This table collects defect formation energy and density of states near the Fermi level for 7 oxygen interstitials, all obtained from PBEsol calculations in VASP.

| crystal | crystal structure | defect | defect formation energy (eV) | DOS within 0.4 eV of the Fermi level (states/eV per atom) |
|---|---|---|---|---|
| SiGe2Pb | P-4m2 | O interstitial, cell of 33 atoms | −2.6 | 0.116 |
| ScP | rock salt | O interstitial, cell of 33 atoms | −1.5 | 0.150 |
| ZrTaC2 | P4/mmm | O interstitial, cell of 33 atoms | 1.1 | 0.257 |
| NbSi2 | P6_222 | O interstitial, cell of 28 atoms | −0.4 | 0.295 |
| HfTi3N4 | C2/m | O interstitial, cell of 33 atoms | 1.1 | 0.366 |
| ZrWCS | P-6m2 | O interstitial, cell of 33 atoms | −0.9 | 0.377 |
| FeNiB2 | I-4m2 | O interstitial, cell of 33 atoms | 2.2 | 0.545 |

Of all entries, the O interstitial in FeNiB2 has the highest density of states near the Fermi level (0.545 states/eV per atom). The lowest belongs to the O interstitial in SiGe2Pb (0.116 states/eV per atom). Sorting by defect formation energy shows a tendency: a higher defect formation energy is usually paired with a higher density of states near the Fermi level. Compare the O interstitial in ZrTaC2 and the O interstitial in ZrWCS. The defect formation energy is 1.1 eV for the O interstitial in ZrTaC2 and −0.9 eV for the O interstitial in ZrWCS, and the density of states near the Fermi level is 0.257 states/eV per atom for the O interstitial in ZrTaC2 and 0.377 states/eV per atom for the O interstitial in ZrWCS. The crystal with the higher defect formation energy thus has the lower density of states near the Fermi level, against the tendency. Conventions: neutral defects, atoms exchanged with the pure elements.